For 12 crystals of space group C2 that contain sulfur we tabulate the volume per atom, band gap and density. These are computed results, obtained with PBEsol using the unnamed code. The column of mean atomic masses needs no calculation, since it comes straight from the formula.

```
crystal      volume per atom (Å³)  band gap (eV)  density (g/cm³)  mean atomic mass (u)
Fe2Cu2Te3S                 21.133            0.0              6.4                 81.71
Ga2Cu2TeS3                 20.160            0.6              5.0                 61.29
KAgSb2S4                   25.964            0.7              4.1                 64.84
Al2In2S5O                  17.747            0.7              4.3                 45.99
Zn2Cd4TeS5                 24.090            0.9              5.0                 72.36
GaAg2BSe2S2                19.721            1.1              5.5                 64.79
Sn2SeS3                    28.399            1.5              4.0                 68.76
Zn6TeS5                    20.496            1.6              4.6                 56.68
AlGaP2S8                   21.719            1.8              2.6                 34.59
GeSn3S8                    26.726            1.9              3.5                 57.10
Ge3SnS8                    24.570            2.0              3.3                 49.42
Mg6TeS5                    24.077            2.5              2.5                 36.14
```

There is a tendency, rather than a strict rule, for a higher density to accompany a smaller band gap. Compare GaAg2BSe2S2 with KAgSb2S4. The density is 5.5 g/cm³ for GaAg2BSe2S2 and 4.1 g/cm³ for KAgSb2S4, so GaAg2BSe2S2 has the higher density, but its band gap is larger: 1.1 eV against 0.7 eV. The largest band gap in the table belongs to Mg6TeS5, at 2.5 eV, and the smallest to Fe2Cu2Te3S, at 0.0 eV.